A survey of electron affinity and minimum direct gap in films that contain zinc

The table below lists the electron affinity and minimum direct gap of 7 films that contain zinc, all calculated with PBEsol+D3(BJ) in VASP. Before these calculations, all structures were relaxed with PBE.

```
crystal,crystal structure,film,electron affinity (eV),minimum direct gap (eV)
ZnSnO3(0001),R-3,19.1 Å,5.368,1.5
ZnCdO2(11-20),P3m1,5.2 Å,4.750,1.1
Zn2SeS(10-10),P6_3mc,10.3 Å,4.091,1.5
CdZnS2(11-20),R3m,6.0 Å,4.038,2.0
ZnCdTe2(11-20),R3m,6.8 Å,3.800,1.5
MgZnSe2(11-20),P3m1,8.3 Å,3.775,2.3
ZnS(10-10),wurtzite,6.7 Å,3.754,2.3
```

The electron affinity is largest for ZnSnO3(0001) (5.368 eV) and smallest for ZnS(10-10) (3.754 eV). Crystals with a larger electron affinity mostly show a smaller minimum direct gap, even if a few do not follow this pattern. One exception is ZnSnO3(0001): its electron affinity of 5.368 eV is larger than that of ZnCdO2(11-20) (4.750 eV), but its minimum direct gap, 1.5 eV, is larger than the 1.1 eV of ZnCdO2(11-20). With an electron affinity of 3.800 eV for ZnCdTe2(11-20) and 3.754 eV for ZnS(10-10), the two crystals are close in this respect, but their minimum direct gap values of 1.5 eV and 2.3 eV are clearly apart.